In the table, 10 crystals that contain sodium are listed together with their mean nearest-neighbour distance, formation energy and density, obtained from PET-OMat-S calculations performed in UPET 0.3.1. The mean atomic mass in the table is not a calculated result but follows from the chemical formula.

```
crystal     structure  mean nearest-neighbour distance (Å)  formation energy (eV/atom)  mean atomic mass (u)  density (g/cm³)
K3NaHg8          P3m1                                 3.33                      -0.238                 145.4              7.7
NaAgBrCl          R3m                                 2.85                      -1.151                  61.6              4.2
NaMgCuTe2       P-4m2                                 2.84                      -0.490                  73.2              4.3
NaYbS2           R-3m                                 2.76                      -1.872                  65.0              4.9
Na6SeC          P-6m2                                 2.71                       0.118                  28.6              2.0
NaLiCu2Se2       P4mm                                 2.64                      -0.620                  52.5              4.8
NaLiNb2Se6       Amm2                                 2.49                      -0.692                  69.0              3.2
NaCu4Se2S2       P3m1                                 2.38                      -0.326                  55.5              5.0
Na2PdH4        I4/mmm                                 1.89                      -0.276                  22.3              2.8
Na2H2NCl           Pm                                 1.79                      -0.584                  16.2              1.9
```

Of the crystals listed, K3NaHg8 has the largest mean nearest-neighbour distance, 3.33 Å, and Na2H2NCl has the smallest mean nearest-neighbour distance, 1.79 Å. The mean nearest-neighbour distances roughly follow the mean atomic masses, with the larger mean nearest-neighbour distances found mostly among the crystals of higher mean atomic mass. This does not hold for NaLiNb2Se6 compared with NaAgBrCl. With a higher mean atomic mass, 69.0 u versus 61.6 u, NaLiNb2Se6 nonetheless has a smaller mean nearest-neighbour distance, 2.49 Å versus 2.85 Å. Some of these crystals exist only on paper, and calculations of this kind do not indicate whether the others can be made.